**Computed distance to the site's neighbours and substitution energy for point defects in crystals that contain titanium**

This table gathers distance to the site's neighbours and substitution energy for 17 point defects in crystals that contain titanium. All of them came from r2SCAN calculations run in VASP.

```
crystal,crystal structure,defect,mean distance to neighbours (Å),substitution energy (eV)
TiC,rock salt,"O-doped, cell of 32 atoms",2.205,-4.5
ZrTiCN,R3m,"O-doped, cell of 28 atoms",2.309,-2.0
TiH2,fluorite,"N-doped, cell of 24 atoms",1.916,-1.2
TiVSi2,Cmmm,"Hf-doped, cell of 32 atoms",2.783,0.0
Ti2NbAl9,C2/m,"Ga-doped, cell of 36 atoms",2.812,0.1
TiSi,Cmmm,"Zr-doped, cell of 32 atoms",2.837,0.2
HfTiSi2,Pmn2_1,"As-doped, cell of 32 atoms",2.663,0.3
TiIr3,Cu3Au type,"Nb-doped, cell of 32 atoms",2.742,0.3
Ti3Sb,Pm-3n,"Sn-doped, cell of 32 atoms",2.933,0.4
Ti4AlGeC2,P-6m2,"Sb-doped, cell of 32 atoms",2.945,0.5
TiSn3S8,R-3m,"Te-doped, cell of 24 atoms",2.879,0.8
Ti3Au,Pm-3n,"Ag-doped, cell of 32 atoms",2.861,1.7
ScTiN2,P4/mmm,"Al-doped, cell of 32 atoms",2.080,1.9
ZrTiN,Pmn2_1,"C-doped, cell of 24 atoms",2.211,1.9
TiSi2,Cmcm,"W-doped, cell of 30 atoms",2.668,2.0
ZrHfTiN3,P3m1,"W-doped, cell of 24 atoms",2.246,3.7
Ti2NbN3,I4/mmm,"Sn-doped, cell of 30 atoms",2.139,5.2
```

There was no obvious pattern connecting the substitution energy to the distance to the site's neighbours in this set. At one end of the range was Sn-doped Ti2NbN3, with a substitution energy of 5.2 eV. At the other was O-doped TiC, with -4.5 eV.

The defect energies were for neutral defects, with atoms taken from or given to the pure elements.